# Crystals with the fcc structure: Fermi velocity, Drude plasma energy and density of states near the Fermi level

For each of 9 crystals with the fcc structure, the table gives Fermi velocity, Drude plasma energy and density of states near the Fermi level. The values come from calculations with LDA, carried out in FLEUR. The crystal structures were relaxed beforehand with PBEsol.

```
crystal	mean Fermi velocity (×10⁵ m/s)	Drude plasma energy (eV)	DOS within 0.2 eV of the Fermi level (states/eV per atom)
In	14.40	10.68	0.454
Ag	14.18	9.21	0.263
Pb	14.15	9.41	0.494
Cu	10.93	9.13	0.299
Li	7.81	6.60	0.503
Re	7.46	9.80	0.850
Zr	5.09	6.92	1.432
Hf	4.83	6.71	1.440
Ti	3.61	6.11	1.655
```

The highest Drude plasma energy in the table belongs to In (10.68 eV), the lowest Drude plasma energy to Ti (6.11 eV). Where the Drude plasma energy is higher, the Fermi velocity is mostly higher as well. The tendency does not hold in every case. Compare Re and Ag: the former has the higher Drude plasma energy (9.80 eV against 9.21 eV), but its Fermi velocity is lower (7.46 ×10⁵ m/s against 14.18 ×10⁵ m/s).